Below, the work function, layer spacing and energy above the bulk of 11 sheets that contain selenium are shown. These values were obtained from PBE+D3(BJ) calculations in VASP.

```
crystal         form  work function (eV)  layer spacing (Å)  energy above the bulk (J/m²)
ZrSnSe4     2 layers                 5.8               6.10                          0.41
ReWSe4      2 layers                 4.1               6.48                          0.60
HfTiTe2Se2  2 layers                 5.0               6.37                          0.54
WSeC        2 layers                 4.3               6.49                          0.72
GeSeS       3 layers                 5.6               5.85                          0.39
PtSe2       4 layers                 4.7               4.88                          0.72
TiSnSe4     3 layers                 5.7               5.97                          0.41
TaSnSe4     3 layers                 5.3               5.94                          0.47
TiMoSe4     2 layers                 5.6               6.28                          0.58
NiSe        4 layers                 4.9               5.18                          0.88
HfTiSe4     2 layers                 5.3               6.02                          0.50
```

Crystals with a higher energy above the bulk mostly have a smaller work function. This is a tendency, not a strict rule. Against this tendency, the work function of NiSe (4.9 eV) is larger than that of ReWSe4 (4.1 eV), although NiSe has a higher energy above the bulk (0.88 J/m² against 0.60 J/m²). The crystals that contain tin number 3. A mean energy above the bulk of 0.43 J/m² is found for them, against 0.62 J/m² for the rest. The energy above the bulk ranges from 0.39 J/m² for GeSeS to 0.88 J/m² for NiSe.